### Maximum atomic spin moment and density of states near the Fermi level of crystals that contain ruthenium

The table collects PBE results from CP2K for the maximum atomic spin moment and density of states near the Fermi level of 7 crystals that contain ruthenium. All crystal structures are relaxed beforehand with PBEsol. The mean atomic mass is fixed by the formula and needs no calculation.

| crystal | mean atomic mass (u) | max. spin moment of an atom (μB) | DOS within 0.2 eV of the Fermi level (states/eV per atom) |
|---|---|---|---|
| ZrRuPb2O6 (I4mm) | 70.3 | 1.588 | 0.271 |
| Co3Ru2W (P3m1) | 93.8 | 1.356 | 1.113 |
| RuPbSO3 (Amm2) | 64.7 | 0.951 | 0.587 |
| Ru4SiGe (P-6m2) | 84.2 | 0.642 | 1.234 |
| SrCaRuSnO6 (P4mm) | 44.3 | 0.000 | 0.437 |
| Al4CoNi2Ru (Pmmm) | 48.2 | 0.356 | 0.336 |
| NbRu2N3 (I4/mmm) | 56.2 | 0.000 | 0.780 |

The mean atomic mass mostly increases along with the maximum atomic spin moment: a larger maximum atomic spin moment usually comes with a higher mean atomic mass. Compared with Co3Ru2W, ZrRuPb2O6 has a larger maximum atomic spin moment (1.588 μB against 1.356 μB) but a lower mean atomic mass (70.3 u against 93.8 u), contrary to the trend.